The table lists density of states near the Fermi level and volume per atom for 11 crystals that contain hafnium, all computed with PBE in VASP.

```
crystal,structure,DOS within 0.2 eV of the Fermi level (states/eV per atom),volume per atom (Å³)
Hf6GaSn,P-6m2,0.6,21.022
SrHfRu2Si2,P4mm,0.7,20.598
Hf2Al,I4/mcm,1.0,20.399
HfMo2,cubic Laves,0.5,18.060
HfTaW4,F-43m,0.5,17.966
HfTi3CN,Amm2,0.6,13.605
Zr3HfC2N2,Cm,0.3,12.497
Hf3TiC2N2,P4mm,0.2,11.679
HfTi2WC4,C2/m,0.3,10.781
HfTa2O6,P-3m1,0.3,10.522
HfVCN,R3m,0.5,10.514
```

Hf6GaSn has the largest volume per atom (21.022 Å³), HfVCN the smallest (10.514 Å³). Where the volume per atom is larger, the density of states near the Fermi level is mostly higher as well. Compare Zr3HfC2N2 and HfVCN: the volume per atom of Zr3HfC2N2 is larger (12.497 Å³ against 10.514 Å³), while its density of states near the Fermi level is lower (0.3 states/eV per atom against 0.5 states/eV per atom). Split the table: the 5 crystals that contain carbon average 11.815 Å³ in volume per atom, the others 18.095 Å³. Some of these crystals exist only on paper, and calculations of this kind can't show which of them can be made.